The following table gives the band gaps of 14 crystals that contain selenium. The values are results of revPBE calculations carried out in Quantum ESPRESSO 7.5. Before these calculations, all structures were relaxed with PBEsol. Mean atomic masses were obtained from the formulae rather than computed.

| crystal | band gap (eV) | mean atomic mass (u) |
|---|---|---|
| Mg2Zn2SeS3 (P3m1) | 2.14 | 44.32 |
| Mg3TeSe2 (P3m1) | 1.85 | 59.74 |
| Zn2SeS (R3m) | 1.65 | 60.45 |
| MgCdSeS (P3m1) | 1.88 | 61.94 |
| ZnSe (wurtzite) | 1.51 | 72.18 |
| SnSeS (P1) | 1.43 | 76.58 |
| SiGeSn2Se8 (Cmm2) | 0.00 | 80.83 |
| ZrSe2 (Pbcn) | 0.16 | 83.06 |
| Cd6TeSe5 (P3m1) | 0.17 | 99.74 |
| Cd5Te4Se (R3m) | 0.54 | 115.14 |
| TlAgSe2 (P3m1) | 0.00 | 117.55 |
| HgCdSe2 (P3m1) | 0.00 | 117.74 |
| HgSnTeSe (Pmm2) | 0.00 | 131.47 |
| Pb2TeSe (R-3m) | 0.56 | 155.24 |

Sorting the table by band gap shows the mean atomic mass decreasing for the most part. The tendency fails for Pb2TeSe relative to SiGeSn2Se8: the band gap is larger for Pb2TeSe (0.56 eV, as against 0.00 eV), whereas the mean atomic mass is higher (155.24 u, as against 80.83 u). For the 3 crystals that contain magnesium, the mean band gap comes to 1.96 eV. The remaining crystals average 0.55 eV. These results do not indicate which of the crystals can be prepared. Some of them have so far existed only on paper.